Elastic constant C33, electron–phonon coupling constant, volume per atom and basal-plane phonon-limited resistivity at 300 K for a set of crystals of space group I-4m2

Consider 13 crystals of space group I-4m2. For each of them, elastic constant C33, electron–phonon coupling constant, volume per atom and basal-plane phonon-limited resistivity at 300 K were calculated with PBEsol, using the unnamed code, and the results are collected in the table.

```
crystal,C33 (GPa),electron–phonon coupling λ,volume per atom (Å³),basal-plane phonon-limited resistivity at 300 K (μΩ cm)
ZrHf2NbN4,645.4,1.493,11.279,26.61
Zr2HfTiN4,598.9,0.836,11.155,18.47
Ti2Mo2CN,233.3,0.759,12.371,77.28
Nb4CN2,569.8,0.714,11.907,35.82
CoCuRhMo,343.9,0.468,12.497,21.24
HfPtRuSi2,381.1,0.458,15.221,29.38
HfPdRuSi2,353.2,0.440,15.113,28.74
InAu2Pd,176.3,0.375,17.045,11.12
HfNiRuSi2,354.6,0.359,14.117,25.85
CuAg2Sn,128.8,0.333,16.820,8.19
BaMgAl3,88.0,0.292,24.435,18.22
Cu2AgIr,244.1,0.249,13.437,24.92
PdPtGe,198.7,0.249,16.249,7.70
```

Consider the series HfNiRuSi2 0.359, HfPdRuSi2 0.440, HfPtRuSi2 0.458. One element is replaced by the next heavier member of its group each time, and each step raises the electron–phonon coupling constant. Next, set electron–phonon coupling constant against volume per atom. On the whole, the crystals with a larger electron–phonon coupling constant are those with a smaller volume per atom. Compare InAu2Pd with Cu2AgIr. With 0.375 against 0.249, InAu2Pd has the larger electron–phonon coupling constant, and still its volume per atom is larger: 17.045 Å³ against 13.437 Å³. If only the 4 crystals that contain nitrogen are taken, the mean electron–phonon coupling constant is 0.951. Without them it is 0.358.